**Overview of elastic constant C12, minimum optical phonon frequency and formation energy in crystals that contain selenium**

The values of elastic constant C12, minimum optical phonon frequency and formation energy shown here for 15 crystals that contain selenium come from SevenNet-0 calculations carried out in SevenNet 0.13.0.

| crystal | structure | C12 (GPa) | min. optical phonon at Γ (cm⁻¹) | formation energy (eV/atom) |
|---|---|---|---|---|
| CuPSe2 | R3m | 71.4 | 36.1 | 0.028 |
| FeAuSe2 | R3m | 25.4 | 38.9 | -0.072 |
| Hg6Te3SeS2 | P31m | 33.9 | 10.8 | -0.151 |
| CuBiSe2 | R3m | 39.2 | 18.3 | -0.176 |
| Zn4Te3Se | Pm-3m | 36.8 | -98.9 | -0.244 |
| Ge2Sn4Te5Se | P3m1 | 22.4 | 14.9 | -0.263 |
| ZnCuSe2 | R3m | 52.9 | 49.1 | -0.395 |
| CsMo2Se6 | Fd-3m | 29.8 | -46.3 | -0.399 |
| Zn3Te2Se | I-4m2 | 26.5 | 50.0 | -0.555 |
| Zn2InAgSe4 | I-42m | 42.1 | 41.1 | -0.561 |
| Pb3Se2S | P-3m1 | 26.2 | 32.8 | -0.562 |
| AlInSe3 | R-3 | 67.8 | 35.1 | -0.607 |
| Be3HgSe2S2 | P3m1 | 39.8 | 36.0 | -0.618 |
| K2ZrZnSe4 | F-43m | 68.6 | -65.8 | -0.780 |
| Ca6SeSO4 | P-3m1 | 55.0 | 64.3 | -2.531 |

The minimum optical phonon frequency is highest for Ca6SeSO4 and lowest for Zn4Te3Se, at 64.3 cm⁻¹ and -98.9 cm⁻¹ respectively. Knowing the minimum optical phonon frequency of a crystal in this table tells one little about its formation energy.

Negative values in the phonon table stand for imaginary frequencies, which means the structure is not stable in this form.